**Computed formation energy and mean nearest-neighbour distance: crystals of two elements**

PBE calculations in VASP give the formation energy and mean nearest-neighbour distance shown below for 15 crystals of two elements. The column of mean atomic mass needs no calculation, since the formula fixes it.

| crystal | structure | mean atomic mass (u) | formation energy (eV/atom) | mean nearest-neighbour distance (Å) |
|---|---|---|---|---|
| CsBr | CsCl type | 106 | -1.8366 | 3.80 |
| Na2S | P6_3/mmc | 26 | -0.9700 | 2.84 |
| CrP | Pnma | 41 | -0.5563 | 2.30 |
| NbAs2 | C2/m | 81 | -0.5388 | 2.63 |
| VSe | NiAs type | 65 | -0.5030 | 2.61 |
| MoN | P6_3mc | 55 | -0.4307 | 2.15 |
| MnSi2 | I4/mcm | 37 | -0.2499 | 2.41 |
| ZrAl | WC type | 59 | -0.2381 | 3.03 |
| Ir2O3 | Pnma | 86 | -0.1682 | 1.95 |
| MnTe2 | Pa-3 | 103 | -0.1281 | 2.75 |
| Al5Cu2 | P6_3/mmc | 37 | -0.0701 | 2.50 |
| Mg3Al | P6_3/mmc | 25 | 0.0041 | 3.04 |
| NiIr | Fd-3m | 125 | 0.0332 | 2.64 |
| TiAg3 | Imm2 | 93 | 0.1465 | 2.86 |
| SnSb | zinc blende | 120 | 0.1799 | 2.99 |

With 3.80 Å, CsBr tops the table in mean nearest-neighbour distance. At the bottom is Ir2O3, with 1.95 Å. In this set, the mean nearest-neighbour distance does not follow the mean atomic mass in any clear way.